Here we list ionisation energy, band gap and electron affinity for 6 films that contain caesium. The calculations used r2SCAN and were run in GPAW. Structure relaxation was done with PBE prior to the calculations listed here.

\begin{tabular}{lrrrrr}
\hline
crystal & crystal structure & film & ionisation energy (eV) & band gap (eV) & electron affinity (eV) \\
\hline
CsAlBr4(100) & Pnma & 12.6 Å & 7.14 & 5.085 & 2.1 \\
CsI(110) & CsCl type & 9.9 Å & 5.15 & 3.981 & 1.2 \\
CsGaS2(001) & C2/c & 16.6 Å & 5.48 & 3.102 & 2.4 \\
CsInI2(10-10) & P-3m1 & 13.4 Å & 5.32 & 2.828 & 2.5 \\
CsH(110) & CsCl type & 21.8 Å & 3.00 & 2.623 & 0.4 \\
CsRbS(111) & – & 9 Å, Cs at the surface & 2.53 & 1.967 & 0.6 \\
\hline
\end{tabular}

CsInI2(10-10) has the largest electron affinity in the table, 2.5 eV. CsH(110) has the smallest electron affinity, 0.4 eV. Sorting by ionisation energy roughly sorts by electron affinity too. Crystals with a higher ionisation energy mostly have a larger electron affinity. One exception is CsAlBr4(100). It has a higher ionisation energy than CsInI2(10-10) (7.14 eV against 5.32 eV), but its electron affinity is smaller (2.1 eV against 2.5 eV).